### Volume per atom and elastic constant C12 for a set of crystals of three elements

The table lists the volume per atom and elastic constant C12 of 7 crystals of three elements, as calculated with PBEsol in Quantum ESPRESSO.

```
crystal            volume per atom (Å³)  C12 (GPa)
LiHF2 (R-3m)                      8.467       21.4
Ca2AuP (Heusler)                 21.801       25.7
Li2MgTl (Heusler)                18.466       25.9
Sr2SbF (P4/mmm)                  28.542       35.1
CdHgS2 (P3m1)                    25.138       53.1
Li2GaAu (F-43m)                  14.430       62.4
Hf3TiN4 (P4/mmm)                 10.951      233.0
```

The elastic constant C12 shows no clear dependence on the volume per atom among these crystals.